This table holds 10 point defects in crystals that contain tellurium. The distance to the site's neighbours and change in volume per atom shown for each were calculated with PBE+D3(BJ) in VASP 6.6.1.

| crystal | crystal structure | defect | mean distance to neighbours (Å) | change in volume (%) |
|---|---|---|---|---|
| Sb4Te5Se | Pm | 10% P | 2.944 | −3.872 |
| ZrHf2Te3Se3 | P3m1 | 16.7% Cl | 2.675 | −1.994 |
| In6Te3Se2S | P3m1 | 16.7% Cd | 2.791 | −1.783 |
| Sb2As2Te3Se3 | R3m | P-doped, cell of 30 atoms | 2.752 | −1.452 |
| TiPtTe3S | Pm | Se-doped, cell of 24 atoms | 2.595 | −1.204 |
| Hf3TeSe3S2 | P3m1 | P-doped, cell of 36 atoms | 2.554 | −1.012 |
| RhTe2 | CdI2 type | P-doped, cell of 27 atoms | 2.291 | −0.694 |
| Sb2TeSe | P3m1 | Cl-doped, cell of 36 atoms | 2.944 | 0.029 |
| CuTe | Pmmn | 6.25% Bi | 2.807 | 0.225 |
| PtTeS | P3m1 | 11.1% Sb | 2.630 | 2.917 |

If I take only the 3 crystals that contain antimony, the mean distance to the site's neighbours is 2.880 Å. Without them it is 2.620 Å. Sorting the table by change in volume per atom does not bring the distance to the site's neighbours values into any recognizable order.